### Mean nearest-neighbour distance and minimum direct gap of films with (001) faces that contain antimony

We report here the mean nearest-neighbour distance and minimum direct gap of 9 films with (001) faces that contain antimony, each calculated with PBEsol in the unnamed plane-wave code.

| crystal | crystal structure | film | mean nearest-neighbour distance (Å) | minimum direct gap (eV) |
|---|---|---|---|---|
| KNa2SbS4(001) | I-42m | 3.9 Å | 2.58 | 2.467 |
| LaSbO4(001) | Pbcn | 7.7 Å | 2.01 | 2.231 |
| InSb(001) | Pa-3 | 4.0 Å | 2.78 | 1.402 |
| Na3SbSe4(001) | I-43m | 18.5 Å | 2.69 | 1.032 |
| Li9Bi2Sb(001) | Immm | 14.0 Å | 2.76 | 0.822 |
| NaSb(001) | P2_1/c | 16.4 Å | 3.03 | 0.815 |
| ZnSb(001) | Pbca | 8.1 Å | 2.58 | 0.499 |
| PtSbAs(001) | P2_13 | 6.2 Å | 2.48 | 0.356 |
| Rh4SbAs3Te4(001) | – | 12 Å, Sb at the surface | 2.49 | 0.279 |

In the present data, mean nearest-neighbour distance and minimum direct gap vary largely independently of each other. Of all entries, KNa2SbS4(001) has the largest minimum direct gap (2.467 eV) and Rh4SbAs3Te4(001) the smallest (0.279 eV).